## Calculated formation energy and Fermi velocity of crystals of three elements

The table below lists the formation energy and Fermi velocity of 15 crystals of three elements, all calculated with WC in Quantum ESPRESSO.

```
crystal,formation energy (eV/atom),mean Fermi velocity (×10⁵ m/s)
NiCu2Ag (P-3m1),0.14,5.361
NiPtRu2 (P3m1),0.04,3.283
ZrWSi (P3m1),0.02,4.067
Hf2GeSn (R3m),0.00,4.334
AlCu2Ag (P-3m1),-0.01,8.150
ScCdAg2 (Heusler),-0.29,5.295
LaNiC2 (Amm2),-0.31,2.898
MgScAg2 (Heusler),-0.32,5.307
ScAlAg2 (Heusler),-0.39,6.123
YNiC2 (Amm2),-0.43,3.540
Li2InPd (F-43m),-0.50,8.843
TaNbC2 (P4/mmm),-0.66,8.605
HfTaC2 (P4/mmm),-0.88,7.974
CoPdO2 (R-3m),-0.91,4.699
ZrNbN2 (P3m1),-1.11,2.616
```

The formation energy ranges from -1.11 eV/atom for ZrNbN2 up to 0.14 eV/atom for NiCu2Ag. Knowing the formation energy of a crystal here does not tell you much about its Fermi velocity.